The minimum direct gaps in this table belong to 17 crystals that contain iodine and result from calculations with LDA in FLEUR MaX-R8.1. A separate PBEsol relaxation fixed the crystal structures before this step. You do not need a calculation for the mean atomic mass, since the formula already gives it.

```
crystal,structure,minimum direct gap (eV),mean atomic mass (u)
PbI2,rutile,2.053,153.7
Cs3RbIBrCl2,P4/mmm,3.838,95.2
Bi4PIO4,C2/m,0.249,105.8
MgZnPI,P3m1,0.678,61.9
Li6HS2I,C2,3.562,23.4
BaIF,P4/nmm,3.700,94.4
NaI,rock salt,3.410,74.9
AgI,rock salt,2.345,117.4
Hg2IBr,I4mm,2.088,152.0
CsRbPb2I6,P4/mmm,1.177,139.4
SrCaPI,Pmm2,1.002,71.4
CsI,rock salt,3.665,129.9
Mg2AsI,P3m1,1.449,62.6
PbI2,Pnma,2.307,153.7
Cs3RbI4,Im-3m,3.320,124.0
CsRbPtI6,F-43m,0.286,130.5
BaCaI2F2,R3m,3.202,78.2
```

The mean atomic mass goes up and down with no clear dependence on the minimum direct gap.